Data brief: mean nearest-neighbour distance, bulk modulus and Poisson's ratio of crystals of space group P4/mmm

Using r2SCAN+rVV10 in the unnamed plane-wave code, the mean nearest-neighbour distance, bulk modulus and Poisson's ratio were calculated for 9 crystals of space group P4/mmm, and the results are tabulated below.

| crystal | mean nearest-neighbour distance (Å) | bulk modulus (GPa) | Poisson's ratio |
|---|---|---|---|
| MgHfAl2O6 | 1.94 | 224.94 | 0.253 |
| CaHfAl2O6 | 1.96 | 223.97 | 0.223 |
| SrHfAl2O6 | 1.97 | 220.22 | 0.221 |
| Ti2CN | 2.13 | 286.04 | 0.201 |
| ScPb2SbO6 | 2.15 | 164.94 | 0.266 |
| CaPd5Se | 2.63 | 127.32 | 0.352 |
| BaMg4Si3 | 2.77 | 56.47 | 0.168 |
| Cd2SeS | 2.77 | 79.61 | 0.295 |
| SnPbTe2 | 3.21 | 45.80 | 0.237 |

Values of Poisson's ratio range from 0.168 for BaMg4Si3 to 0.352 for CaPd5Se. The bulk modulus does not follow the Poisson's ratio in any clear way here. Along the series MgHfAl2O6 0.253, CaHfAl2O6 0.223, SrHfAl2O6 0.221, where one element moves down its group, the Poisson's ratio falls at every step.